## Calculated band gap, formation energy, effective hole mass and density for crystals of space group P3m1

The table lists the band gap, formation energy, effective hole mass and density of 12 crystals of space group P3m1, calculated with PBEsol in VASP 6.6.1.

| crystal | band gap (eV) | formation energy (eV/atom) | hole mass (mₑ) | density (g/cm³) |
|---|---|---|---|---|
| Mg4Te2SeS | 1.661 | −1.0317 | 0.500 | 3.369 |
| YAlB2N4 | 0.967 | −0.7291 | 0.775 | 4.222 |
| NaLi5Bi2 | 0.503 | −0.5097 | 0.194 | 4.451 |
| YAl2GaN4 | 1.855 | −1.1584 | 0.826 | 4.514 |
| Sc2InN3 | 1.676 | −1.1517 | 0.666 | 4.667 |
| MgCdSnS3 | 0.516 | −0.7926 | 0.526 | 4.769 |
| Mg4Cd4Te7Se | 1.120 | −0.6209 | 0.295 | 4.782 |
| RbK2Nb3O9 | 2.202 | −2.6224 | 1.671 | 4.988 |
| ZnCd3Se4 | 0.553 | −0.5647 | 0.171 | 5.575 |
| MgZnPbS3 | 0.619 | −0.8095 | 0.381 | 5.607 |
| YGaIn2N4 | 0.430 | −0.4922 | 0.337 | 6.132 |
| Zn5HgTe6 | 0.461 | −0.3449 | 0.177 | 6.172 |

RbK2Nb3O9 has the largest effective hole mass in the table (1.671 mₑ), and ZnCd3Se4 has the smallest (0.171 mₑ). Crystals with a larger effective hole mass mostly have a lower formation energy. One exception: YAlB2N4 has a larger effective hole mass than Mg4Te2SeS (0.775 mₑ against 0.500 mₑ), while its formation energy is higher (−0.7291 eV/atom against −1.0317 eV/atom). The effective hole mass averages 0.243 mₑ over the 3 crystals that contain zinc and 0.643 mₑ over all others. With PBEsol, calculated band gaps tend to fall short of measured ones.